### Crystals of space group I-4: band gaps

This table collects calculated band gaps for 9 crystals of space group I-4, obtained with vdW-DF-cx as implemented in VASP 6.6.1. With r2SCAN, the crystal structures had been relaxed prior to the calculations reported here. The column of mean atomic mass derives from the chemical formula rather than from the calculations.

\begin{tabular}{lrr}
\hline
crystal & band gap (eV) & mean atomic mass (u) \\
\hline
Cd4HgTe5 & 0.266 & 129 \\
Be2SiGeAs4 & 0.593 & 52 \\
Zn4HgTe5 & 0.695 & 110 \\
Be2SiGeP4 & 0.830 & 30 \\
Mg4HgTe5 & 1.652 & 94 \\
Be4HgTe5 & 1.820 & 87 \\
GaPO4 & 4.948 & 27 \\
AlPO4 & 5.901 & 20 \\
BPO4 & 7.644 & 18 \\
\hline
\end{tabular}

- At 7.644 eV, the band gap of BPO4 is the largest in the table, while Cd4HgTe5 has the smallest, 0.266 eV.
- Crystals with a larger band gap mostly have a lower mean atomic mass.
- For Mg4HgTe5 and Be2SiGeAs4, the tendency is reversed. Although Mg4HgTe5 has the larger band gap (1.652 eV against 0.593 eV), its mean atomic mass of 94 u is higher than that of Be2SiGeAs4, 52 u.
- For BPO4 7.644 eV, AlPO4 5.901 eV, GaPO4 4.948 eV, which differ only in one element taken down a group, the band gap drops at each step.